### Computed density, Debye temperature and longitudinal speed of sound of selected crystals that contain titanium

This table gives calculated values of the density, Debye temperature and longitudinal speed of sound for 9 crystals that contain titanium. All calculations were carried out with MACE-MPA-0 in MACE.

```
crystal    structure  density (g/cm³)  elastic Debye temperature (K)  longitudinal speed of sound (km/s)
TiOsAs          P31m           11.313                          351.7                                5.25
LaTiRu2O6         R3            6.663                          334.6                                5.74
TiNb3Co8       P-4m2            8.687                          401.5                                5.95
CaTiSO2         P3m1            3.563                          455.1                                6.71
TiTaN2          Imm2           10.307                          578.4                                7.15
ZrTiMoN3          Pm            7.103                          570.1                                7.34
ZrTiCr2N4       P2/m            6.406                          597.9                                7.36
TiNbO4        Pmn2_1            4.926                          577.2                                7.74
TiO2            Pbca            3.991                          650.6                                8.44
```

The Debye temperature ranges from 334.6 K for LaTiRu2O6 to 650.6 K for TiO2. Crystals with a higher longitudinal speed of sound tend to have a higher Debye temperature as well, although the trend is not perfect. The trend does not hold everywhere. Compare LaTiRu2O6 and TiOsAs, with a longitudinal speed of sound of 5.74 km/s and 5.25 km/s respectively. Although LaTiRu2O6 has the higher longitudinal speed of sound, its Debye temperature of 334.6 K is lower than the 351.7 K found for TiOsAs. Of the crystals in the table, 3 contain nitrogen. Their mean Debye temperature is 582.1 K, whereas that of the rest is 461.8 K.